For 18 crystals of space group R3m that contain selenium, the band gap, mean nearest-neighbour distance and density were calculated with HSE06 in the unnamed plane-wave code and are given in the table.

| crystal | band gap (eV) | mean nearest-neighbour distance (Å) | density (g/cm³) |
|---|---|---|---|
| Cu4SeC4S3N4 | 3.4 | 1.486 | 2.98 |
| ZnBeSe2 | 3.3 | 2.289 | 4.81 |
| ScZnAsSe | 2.3 | 2.508 | 4.22 |
| ZnAl4As4Se | 2.1 | 2.441 | 3.99 |
| Al4HgAs4Se | 1.9 | 2.459 | 4.76 |
| CaAl4As4Se | 1.9 | 2.493 | 3.52 |
| Mg2Zn3TeSe4 | 1.5 | 2.515 | 4.45 |
| Al4CoAs4Se | 1.5 | 2.444 | 3.95 |
| CdSe | 1.5 | 2.660 | 5.48 |
| ZnCd4Te4Se | 1.3 | 2.733 | 5.60 |
| Sn4Se7S | 1.1 | 2.667 | 5.50 |
| MnCd4Te4Se | 1.1 | 2.764 | 5.42 |
| Sn4TeSeS6 | 1.1 | 2.611 | 4.78 |
| Cd4HgTe4Se | 0.8 | 2.784 | 6.05 |
| CdSnPb2Se4 | 0.7 | 2.976 | 7.34 |
| AgAsSeS | 0.6 | 2.656 | 6.04 |
| AgSbSeS | 0.5 | 2.788 | 6.26 |
| Cu3AsSeS3 | 0.0 | 2.275 | 4.77 |

Crystals with a larger band gap tend to have a lower density. An exception is ZnBeSe2: its band gap is larger than that of Al4CoAs4Se (3.3 eV against 1.5 eV), yet its density is higher (4.81 g/cm³ against 3.95 g/cm³). Crystals that contain zinc, 5 in number, have a mean band gap of 2.1 eV. For the others the mean is 1.2 eV. Whether all of these crystals can be made is not shown by calculations of this kind. Some of them exist only on paper.